**Maximum atomic spin moment and density of crystals of space group C222 from calculation**

Calculations with PBE in VASP 6.6.1 supply the maximum atomic spin moment and density of 6 crystals of space group C222, and the table collects the results.

```
crystal      max. spin moment of an atom (μB)  density (g/cm³)
Fe2SeS                                  2.634            4.895
Ti2NbVO8                                1.589            4.229
Ti2TaNbO8                               0.531            5.457
Hf2CoPt3Si4                             0.731           11.988
ZrHfMo2O8                               1.556            5.939
ZrHfV2O8                                1.028            5.452
```

The density ranges from 4.229 g/cm³ for Ti2NbVO8 up to 11.988 g/cm³ for Hf2CoPt3Si4, so these two crystals mark the lowest and the highest density in the table. The table suggests that the density runs against the maximum atomic spin moment, so that a larger maximum atomic spin moment generally goes along with a lower density. Fe2SeS and Ti2NbVO8 run against this tendency. Fe2SeS has the larger maximum atomic spin moment (2.634 μB against 1.589 μB), while its density of 4.895 g/cm³ is higher than the 4.229 g/cm³ of Ti2NbVO8. A mean density of 7.793 g/cm³ is found for the 3 crystals that contain hafnium, against 4.860 g/cm³ for all the rest.

With PBE, volumes are usually slightly larger than measured, and this leads to densities that are slightly too low. Calculations of this kind do not show whether all of these crystals can actually be made, and some of them exist only on paper.